### Debye temperature, mean nearest-neighbour distance and Young's modulus of crystals of space group Imm2

We run PBEsol calculations in VASP 6.6.1 on 18 crystals of space group Imm2 and collect their Debye temperature, mean nearest-neighbour distance and Young's modulus in the table below.

| crystal | elastic Debye temperature (K) | mean nearest-neighbour distance (Å) | Young's modulus (GPa) |
|---|---|---|---|
| CdHg4Te5 | 141.2 | 2.818 | 37.99 |
| BaSrCa2Sb2O | 249.1 | 2.777 | 61.69 |
| Mg6SiGeSn | 420.4 | 2.768 | 93.21 |
| Ga3In2Sb5 | 225.5 | 2.683 | 65.25 |
| In3SbAs2 | 220.6 | 2.665 | 62.46 |
| In5As4P | 247.2 | 2.602 | 71.12 |
| Ta2AsP | 402.9 | 2.537 | 287.30 |
| Al3Sb2As | 307.2 | 2.536 | 80.50 |
| ZnCd2Se3 | 207.0 | 2.508 | 50.74 |
| GaIn4P5 | 315.0 | 2.470 | 90.67 |
| YSc3InN5 | 691.4 | 2.255 | 318.69 |
| CuSi2P3 | 522.3 | 2.230 | 142.75 |
| Zn2BeSeS2 | 385.9 | 2.193 | 102.96 |
| AlGa2AsN2 | 500.1 | 2.009 | 177.95 |
| Sc2AlN3 | 564.2 | 1.973 | 143.90 |
| B3PN2 | 1446.4 | 1.640 | 576.69 |
| AlB2N3 | 1345.5 | 1.614 | 524.60 |
| Na3PN2O6 | 300.7 | 1.611 | 27.50 |

Of all these crystals, Na3PN2O6 shows the smallest mean nearest-neighbour distance at 1.611 Å, while CdHg4Te5 reaches 2.818 Å, the largest mean nearest-neighbour distance here. When the Debye temperature goes up, the mean nearest-neighbour distance mostly goes down. YSc3InN5 breaks this: its Debye temperature is 691.4 K against 300.7 K for Na3PN2O6, so it has the higher Debye temperature, yet its mean nearest-neighbour distance of 2.255 Å is larger than the 1.611 Å of Na3PN2O6.